Calculated density of states near the Fermi level, change in volume per atom and distance to the site's neighbours of strontium-doped crystals

The table below lists the density of states near the Fermi level, change in volume per atom and distance to the site's neighbours of 12 strontium-doped crystals, which I calculated with r2SCAN in the unnamed code.

```
crystal    crystal structure                                                               defect  DOS within 0.4 eV of the Fermi level (states/eV per atom)  change in volume (%)  mean distance to neighbours (Å)
MoP                  WC type                                           Sr-doped, cell of 36 atoms                                                      0.400                 3.553                             2.66
ThSc3As4               Pm-3m                                           Sr-doped, cell of 32 atoms                                                      0.202                 0.260                             2.86
Ba2ZrRuO6             P4/mmm                                           Sr-doped, cell of 40 atoms                                                      0.200                -0.604                             2.87
CaSi2                   R-3m                                           Sr-doped, cell of 24 atoms                                                      0.146                 1.405                             3.13
ThCu2Si2              I4/mmm                                           Sr-doped, cell of 25 atoms                                                      0.241                 0.648                             3.18
CaAl2Ni3              P6/mmm                                           Sr-doped, cell of 36 atoms                                                      0.421                 0.976                             3.20
ThPt2            cubic Laves                                           Sr-doped, cell of 24 atoms                                                      0.642                -0.117                             3.28
ThTc2Si2              I4/mmm  Sr-doped, +1.6% biaxial strain in the (001) plane, cell of 25 atoms                                                      0.821                 0.886                             3.32
BaPtSi3                 I4mm                                           Sr-doped, cell of 25 atoms                                                      0.306                -1.236                             3.34
Th5Bi3              P6_3/mcm                                           Sr-doped, cell of 32 atoms                                                      1.086                 0.014                             3.35
Th3Y              Cu3Au type                                           Sr-doped, cell of 32 atoms                                                      1.481                 1.200                             3.68
AcBa3               P6_3/mmc                                           Sr-doped, cell of 24 atoms                                                      1.734                -0.581                             4.32
```

Looking at the densities of states near the Fermi level and distances to the site's neighbours together, a higher density of states near the Fermi level is mostly accompanied by a larger distance to the site's neighbours. This does not hold for Sr-doped MoP and Sr-doped CaSi2. Although the density of states near the Fermi level of Sr-doped MoP is higher (0.400 states/eV per atom compared with 0.146 states/eV per atom), its distance to the site's neighbours of 2.66 Å is smaller than the 3.13 Å of Sr-doped CaSi2. The lowest density of states near the Fermi level in this set is that of Sr-doped CaSi2 (0.146 states/eV per atom), and the highest is that of Sr-doped AcBa3 (1.734 states/eV per atom).